Table of work function and density of states near the Fermi level for films that contain aluminium

This table records the work function and density of states near the Fermi level calculated for 9 films that contain aluminium. SIESTA 5.4.2 was used with PBEsol throughout. The calculations used structures previously relaxed with PBE.

```
crystal             crystal structure    film  work function (eV)  DOS within 0.2 eV of the Fermi level (states/eV per atom)
Al3NiPt(11-20)                   P3m1   8.3 Å               4.572                                                      0.346
AlPt(001)                       P2_13   4.9 Å               4.667                                                      0.406
Al3Cu(11-20)                     R-3m   5.7 Å               4.026                                                      0.409
Al5NiPt2Ru2(110)                 P4mm   6.5 Å               4.669                                                      0.502
AlW2N(10-10)                 P6_3/mmc   9.8 Å               4.306                                                      0.530
Ba3Al3SiGe2(10-10)                R32   8.7 Å               2.840                                                      0.581
Ti3NbAl2C2(11-20)                P3m1   7.7 Å               2.950                                                      0.679
Ti2AlC(10-10)                P6_3/mmc  10.6 Å               3.257                                                      0.694
Zr2AlN(10-10)                P6_3/mmc   5.6 Å               3.613                                                      0.738
```

Crystals with a higher density of states near the Fermi level mostly had a smaller work function. One counterexample was Zr2AlN(10-10), whose density of states near the Fermi level of 0.738 states/eV per atom was higher than that of Ba3Al3SiGe2(10-10), at 0.581 states/eV per atom. Its work function, 3.613 eV, was nevertheless larger than the 2.840 eV found for Ba3Al3SiGe2(10-10).

In the comparison of Al5NiPt2Ru2(110) with Al3NiPt(11-20), the tendency was broken as well. The density of states near the Fermi level of Al5NiPt2Ru2(110) was higher than that of Al3NiPt(11-20) (0.502 states/eV per atom against 0.346 states/eV per atom), but its work function was larger (4.669 eV against 4.572 eV). The 3 crystals that contain platinum had a mean density of states near the Fermi level of 0.418 states/eV per atom, the others one of 0.605 states/eV per atom. The density of states near the Fermi level ranged from 0.346 states/eV per atom for Al3NiPt(11-20) to 0.738 states/eV per atom for Zr2AlN(10-10).